### Calculated lattice parameter a and transverse speed of sound for crystals of space group Im-3m that contain iron

This section reports calculated values of the lattice parameter a and transverse speed of sound for 6 crystals of space group Im-3m that contain iron. All calculations were carried out in MACE at the MACE-MPA-0 level.

| crystal | a (Å) | transverse speed of sound (km/s) |
|---|---|---|
| Fe7W | 5.79 | 2.97 |
| Mn3FeNi12 | 7.14 | 3.43 |
| Mn3Fe5 | 5.64 | 3.16 |
| Fe4Co3Ni | 5.72 | 3.29 |
| Mn3FeRu12 | 7.55 | 3.69 |
| Ga4Fe | 5.51 | 3.09 |

Ordering the crystals by transverse speed of sound shows that the lattice parameter a mostly follows. Those with a higher transverse speed of sound usually have a larger lattice parameter a. Against this tendency, Mn3Fe5 has a higher transverse speed of sound than Fe7W (3.16 km/s and 2.97 km/s) but a smaller lattice parameter a (5.64 Å and 5.79 Å). Averaged over the 3 crystals that contain manganese, the lattice parameter a is 6.78 Å. The average for the other crystals is 5.67 Å.